### Calculated density and volume per atom for crystals of space group P3m1

The numbers in this table are calculated, not measured: density and volume per atom for 8 crystals of space group P3m1, from r2SCAN runs in the unnamed plane-wave code. The column for mean atomic mass is just taken from the formula, no calculation involved.

\begin{tabular}{lrrr}
\hline
crystal & density (g/cm³) & volume per atom (Å³) & mean atomic mass (u) \\
\hline
PtTeSe & 9.4 & 23.55 & 133.9 \\
In3P2N & 5.2 & 22.19 & 70.1 \\
CdSb2C & 6.3 & 24.11 & 92.0 \\
SiC2 & 3.2 & 8.89 & 17.4 \\
In3BiSb2 & 6.1 & 36.35 & 132.8 \\
Ga4PN3 & 5.5 & 13.32 & 44.0 \\
Mg3BiSb & 5.0 & 27.02 & 80.7 \\
Ga3P2N & 4.6 & 17.20 & 47.5 \\
\hline
\end{tabular}

Of all crystals in the table, PtTeSe has the highest density (9.4 g/cm³) and SiC2 the lowest density (3.2 g/cm³). On the whole, crystals with a higher density also have a higher mean atomic mass, though not every pair follows this. Compare Ga4PN3 with Mg3BiSb: density is 5.5 g/cm³ and 5.0 g/cm³, mean atomic mass is 44.0 u and 80.7 u. So Ga4PN3 has the higher density but the lower mean atomic mass. For Mg3BiSb, the heavier atoms are outweighed by a larger volume per atom: 27.02 Å³, compared with 13.32 Å³ for Ga4PN3. That is why Mg3BiSb is the less dense of the two.